We calculated minimum direct gap, mean nearest-neighbour distance and effective hole mass for 11 crystals that contain tellurium with rev-vdW-DF2, running VASP. The values follow.

\begin{tabular}{lrrrr}
\hline
crystal & structure & minimum direct gap (eV) & mean nearest-neighbour distance (Å) & hole mass (mₑ) \\
\hline
ScGe2SbTe5 & P3m1 & 0.4 & 2.9319 & 0.131 \\
TeI2 & rutile & 0.7 & 3.0141 & 0.475 \\
Mg2TeS & P-4m2 & 1.7 & 2.5677 & 0.594 \\
GeBi2Te3Se & R3m & 0.3 & 2.9821 & 0.188 \\
WMoTe4 & Cm & 1.0 & 2.7327 & 1.518 \\
Bi4Te3O3 & R3m & 0.6 & 2.7024 & 0.190 \\
SiAs2TeO8 & Pm & 2.0 & 1.7448 & 0.757 \\
AlGeTe3 & P-31m & 1.0 & 2.6176 & 0.309 \\
TeCl2 & rutile & 0.7 & 2.6518 & 1.251 \\
Hg4TeSO8 & P2 & 1.4 & 1.8335 & 0.573 \\
ZnPTe3 & R-3 & 0.6 & 2.5116 & 0.323 \\
\hline
\end{tabular}

Of all entries, SiAs2TeO8 has the largest minimum direct gap (2.0 eV) and GeBi2Te3Se the smallest (0.3 eV). Where the minimum direct gap is larger, the effective hole mass is mostly larger too.

Hg4TeSO8 and TeCl2 go against this tendency. The minimum direct gap of Hg4TeSO8 is 1.4 eV and that of TeCl2 is 0.7 eV, but the effective hole mass of Hg4TeSO8, 0.573 mₑ, is smaller than that of TeCl2, 1.251 mₑ. The minimum direct gap averages 1.3 eV among the 3 crystals that contain oxygen and 0.8 eV among the rest.